The table below gives calculated effective hole mass, band gap and mean nearest-neighbour distance for 6 crystals of space group P6_3/m, obtained with r2SCAN as implemented in VASP.

\begin{tabular}{lrrr}
\hline
crystal & hole mass (mₑ) & band gap (eV) & mean nearest-neighbour distance (Å) \\
\hline
LaI3 & 0.759 & 2.623 & 3.30 \\
BiBr3 & 0.840 & 3.044 & 2.92 \\
Si3As3N & 0.349 & 0.505 & 2.01 \\
Si3N4 & 1.013 & 4.986 & 1.73 \\
Mg2PbS3O12 & 2.539 & 4.835 & 1.59 \\
SiP2O7 & 1.868 & 7.025 & 1.54 \\
\hline
\end{tabular}

As a rule, though not without exception, a larger effective hole mass is accompanied by a smaller mean nearest-neighbour distance in this set. One counter-example is LaI3, whose effective hole mass of 0.759 mₑ is larger than the 0.349 mₑ of Si3As3N. Even so, its mean nearest-neighbour distance is larger, at 3.30 Å compared with 2.01 Å. At 3.30 Å, the mean nearest-neighbour distance of LaI3 is the largest in the table, whereas that of SiP2O7, at 1.54 Å, is the smallest.